Listed below are 6 silver-doped crystals together with their maximum atomic spin moment and gap between filled and empty levels, as calculated with LDA using CP2K. Before these calculations, all structures were relaxed with PBE.

| crystal | crystal structure | defect | max. spin moment of an atom (μB) | gap between filled and empty levels (eV) |
|---|---|---|---|---|
| Mg4SiGeO8 | Ima2 | Ag-doped, cell of 28 atoms | 0.399 | 0.08 |
| TiO2 | P4_2/mnm | Ag-doped, cell of 48 atoms | 0.289 | 0.02 |
| MgZnO2 | P3m1 | Ag-doped, cell of 36 atoms | 0.264 | 0.00 |
| MgNi2O4 | I4_1/a | Ag-doped, cell of 28 atoms | 0.663 | 0.00 |
| MgZn2CdO4 | Pm | Ag-doped, cell of 32 atoms | 0.279 | 0.05 |
| ZnGeO3 | R-3 | Ag-doped, cell of 40 atoms | 0.400 | 0.00 |

Within this set, the maximum atomic spin moment does not follow the gap between filled and empty levels in any clear way.